# Crystals with the half-Heusler structure: elastic constant C44, effective hole mass and elastic constant C12

For 17 crystals with the half-Heusler structure, the elastic constant C44, effective hole mass and elastic constant C12 were calculated with PBEsol, using VASP, and the results are collected in the following table.

| crystal | C44 (GPa) | hole mass (mₑ) | C12 (GPa) |
|---|---|---|---|
| TaIrSi | 111.04 | 0.685 | 185.94 |
| HfPtGe | 83.55 | 0.326 | 135.16 |
| TaRuAs | 83.37 | 0.623 | 173.42 |
| ZrCoAs | 82.93 | 1.198 | 102.02 |
| ZrCoP | 81.58 | 1.217 | 115.44 |
| HfPdSn | 73.42 | 0.507 | 103.59 |
| TiIrSb | 73.19 | 0.576 | 132.87 |
| ZrNiSn | 72.11 | 0.620 | 72.95 |
| ZrPdSn | 68.61 | 0.578 | 97.29 |
| TiFeTe | 68.42 | 1.142 | 92.37 |
| TiRhSb | 65.34 | 0.694 | 121.16 |
| NbTlPt | 60.67 | 0.190 | 131.86 |
| ZrCoBi | 56.12 | 1.189 | 70.39 |
| LiCuS | 51.50 | 0.441 | 52.42 |
| LiMgAs | 38.49 | 0.277 | 25.24 |
| VFeBi | 12.50 | 1.081 | 102.26 |
| CsRbO | 0.41 | 2.331 | 7.25 |

CsRbO stands at the upper end of the range, with an effective hole mass of 2.331 mₑ, and NbTlPt at the lower end, with 0.190 mₑ. The effective hole mass and the elastic constant C12 show no discernible correlation here. TaRuAs and ZrNiSn have nearly the same effective hole mass, 0.623 mₑ and 0.620 mₑ, yet clearly different values of elastic constant C12, 173.42 GPa and 72.95 GPa.